## Point defects in crystals that contain indium: density of states near the Fermi level and maximum shift of a host atom

Calculated values of density of states near the Fermi level and maximum shift of a host atom for 8 point defects in crystals that contain indium follow. Method: PBE. Program: unnamed code.

```
crystal      crystal structure                                                             defect  DOS within 0.4 eV of the Fermi level (states/eV per atom)  max. shift of a host atom (Å)
In3Cu5O4                    P2                                   H interstitial, cell of 25 atoms                                                      0.141                           0.74
In2Ni3S2                  R-3m                                   N interstitial, cell of 29 atoms                                                      0.475                           0.39
InAg6Sn                   Pmm2                  In-on-Ag antisite (site 1 of 4), cell of 32 atoms                                                      0.334                           0.04
ScNbInC                 P6_3mc                                Nb-on-In antisite, cell of 32 atoms                                                      0.526                           0.05
La2MgIn9                 P-3m1  Mg-on-In antisite (next to 8 In, 3 La and 1 Mg), cell of 36 atoms                                                      0.521                           0.09
In2CO                      R3m                                        C vacancy, cell of 27 atoms                                                      0.155                           0.22
Ga2In2Sb3As                R3m                  As-on-In antisite (site 2 of 2), cell of 32 atoms                                                      0.138                           0.05
In3Ni2                   P-3m1                                   B interstitial, cell of 31 atoms                                                      0.326                           0.34
```

The Nb-on-In antisite in ScNbInC has the highest density of states near the Fermi level in the table (0.526 states/eV per atom), and the As-on-In antisite in Ga2In2Sb3As has the lowest density of states near the Fermi level (0.138 states/eV per atom). The density of states near the Fermi level and the maximum shift of a host atom show no consistent connection here.